Point defects in crystals that contain sulfur: calculated outward shift of the neighbours and gap between filled and empty levels

The table below lists the outward shift of the neighbours and gap between filled and empty levels of 18 point defects in crystals that contain sulfur, as calculated with rev-vdW-DF2 in VASP 6.6.1.

```
crystal    crystal structure                                                                             defect  mean outward shift of neighbours (Å)  gap between filled and empty levels (eV)
ZnPbS2                P6_3mc                                                       Pb vacancy, cell of 31 atoms                                -0.217                                     0.000
GeSb2S4                  R3m                                   Ge-on-S antisite (site 2 of 4), cell of 28 atoms                                -0.157                                     0.000
PtSnSe2S2               P3m1                                  Sn-on-S antisite (next to 3 Sn), cell of 24 atoms                                 0.054                                     0.000
Mo4Se3S5                P3m1                                  Mo-on-Se antisite (site 3 of 3), cell of 36 atoms                                -0.104                                     0.000
WMoTeS3                 P3m1                                   Mo-on-S antisite (site 3 of 3), cell of 24 atoms                                -0.065                                     0.000
WMo3Te7S                P3m1                                         Mo vacancy (site 3 of 3), cell of 35 atoms                                -0.082                                     0.000
W2Se3S                  P3m1                          Se-on-W antisite (next to 3 S and 3 Se), cell of 24 atoms                                 0.086                                     0.024
PdPtSe3S                P2_1                                                        S vacancy, cell of 23 atoms                                -0.030                                     0.116
PbS                   P6_3mc                                                        S vacancy, cell of 35 atoms                                -0.093                                     0.184
W2TeSeS2                P3m1                                                       Te vacancy, cell of 23 atoms                                -0.101                                     0.246
Zr2Se3S                   Cm                                                 Se-on-S antisite, cell of 36 atoms                                 0.030                                     0.258
PtSnS4                 P-3m1                                                       Pt vacancy, cell of 23 atoms                                -0.149                                     0.286
WMo3S8                  Pmm2                                          S vacancy (site 3 of 4), cell of 23 atoms                                -0.038                                     0.412
WMoS4                  P-6m2  S vacancy (next to 3 W), −1% biaxial strain in the (0001) plane, cell of 23 atoms                                -0.046                                     0.629
MoSeS                 P6_3mc                                                 Se-on-S antisite, cell of 24 atoms                                 0.027                                     0.744
GaInS2                P6_3mc                                                In-on-Ga antisite, cell of 32 atoms                                 0.137                                     0.904
ZnCdHgS3                  C2                                          S vacancy (site 2 of 4), cell of 23 atoms                                -0.248                                     1.053
HfSnS4                 P-3m1                                                 S-on-Hf antisite, cell of 24 atoms                                -0.034                                     1.113
```

The largest outward shift of the neighbours in this set belongs to the In-on-Ga antisite in GaInS2 (0.137 Å), and the smallest outward shift of the neighbours belongs to the S vacancy in ZnCdHgS3 (-0.248 Å). Sorting the table by outward shift of the neighbours does not bring the gap between filled and empty levels into any recognisable order.